## Computed work function and density of states near the Fermi level for a set of films that contain tungsten

Listed below are the work function and density of states near the Fermi level of 12 films that contain tungsten, each computed at the r2SCAN level with VASP 6.6.1. The geometries used here were taken from earlier relaxations with PBEsol.

| crystal | crystal structure | film | work function (eV) | DOS within 0.2 eV of the Fermi level (states/eV per atom) |
|---|---|---|---|---|
| ZrWN2(11-20) | P-6m2 | 3.6 Å | 2.96 | 0.457 |
| HfWO4(010) | Cmmm | 6.9 Å | 3.69 | 0.638 |
| TiW(100) | Cmmm | 6.3 Å | 3.82 | 1.552 |
| TaWSi(010) | – | 9 Å, Ta at the surface | 3.98 | 0.811 |
| Ta3W2Mo10(0001) | – | 14 Å, W at the surface | 4.15 | 0.636 |
| AlW2Ge3(101) | – | 12 Å, Al at the surface | 4.48 | 0.501 |
| W3Mo2Si10(100) | C2/m | 8.3 Å | 4.51 | 0.401 |
| TaW2C3(11-20) | P-6m2 | 8.8 Å | 4.53 | 0.473 |
| TaAgW3(010) | Cm | 4.6 Å | 4.57 | 0.971 |
| TiRu2W(110) | P4/mmm | 6.3 Å | 4.59 | 0.672 |
| Al3Ir5W2(110) | – | 11 Å, W at the surface | 4.96 | 0.609 |
| WP(100) | Pnma | 8.5 Å | 5.00 | 0.507 |

Of the crystals in the table, TiW(100) had the highest density of states near the Fermi level (1.552 states/eV per atom) and W3Mo2Si10(100) the lowest density of states near the Fermi level (0.401 states/eV per atom). In this set of crystals, the work function varied without any apparent dependence on the density of states near the Fermi level.